### Point defects in crystals that contain nickel: maximum gap near the Fermi level and change in volume per atom

Here are maximum gap near the Fermi level and change in volume per atom for 7 point defects in crystals that contain nickel. Every value was calculated with PBEsol, using Quantum ESPRESSO 7.5.

```
crystal     crystal structure                      defect  max. gap near the Fermi level (eV)  change in volume (%)
TiNiSi           half-Heusler                      25% Co                                 0.7                 0.167
NiCO3                    R-3c  Au-doped, cell of 40 atoms                                 0.5                 3.985
Ni2SiO4                spinel  Ge-doped, cell of 28 atoms                                 0.5                 1.712
Ti2AlNi2Sb                R3m   Y-doped, cell of 24 atoms                                 0.4                 3.170
ZrNiSn           half-Heusler                      25% Cu                                 0.3                 1.092
YNbNi2Sn2                 R3m  Ca-doped, cell of 24 atoms                                 0.3                 0.504
Sr2NiMoO6                I4/m  Fe-doped, cell of 40 atoms                                 0.2                 0.555
```

Of all entries, Au-doped NiCO3 shows the largest change in volume per atom, 3.985 %, and TiNiSi with 25% Co the smallest, 0.167 %. For these crystals, knowing the maximum gap near the Fermi level tells you little about the change in volume per atom.